The table below lists the minimum direct gap, ionisation energy, surface energy and electron affinity of 6 films that contain magnesium, all calculated with PBE in ABINIT.

```
crystal          crystal structure    film  minimum direct gap (eV)  ionisation energy (eV)  surface energy (J/m²)  electron affinity (eV)
MgZnF4(100)                P-42_1m   9.5 Å                      4.5                     9.0                   0.52                    4.41
CaMgF4(010)                   Cmmm   3.6 Å                      3.8                     6.8                   0.66                    3.06
MgAlGaO4(11-20)                R3m   4.8 Å                      2.7                     6.4                   0.75                    3.74
MgTe(10-10)               wurtzite  16.0 Å                      2.4                     5.8                   0.28                    3.42
Mg2AsI(11-20)                  R3m   8.9 Å                      1.4                     5.1                   0.25                    3.75
MgO(110)                 rock salt   7.5 Å                      1.9                     4.6                   2.18                    2.75
```

- Crystals with a larger minimum direct gap mostly have a higher ionisation energy as well.
- MgO(110) and Mg2AsI(11-20) go against this. Although MgO(110) has the larger minimum direct gap of the two, 1.9 eV against 1.4 eV, its ionisation energy is lower, 4.6 eV against 5.1 eV.
- Of the crystals in the table, MgZnF4(100) has the highest ionisation energy, at 9.0 eV, and MgO(110) has the lowest ionisation energy, at 4.6 eV.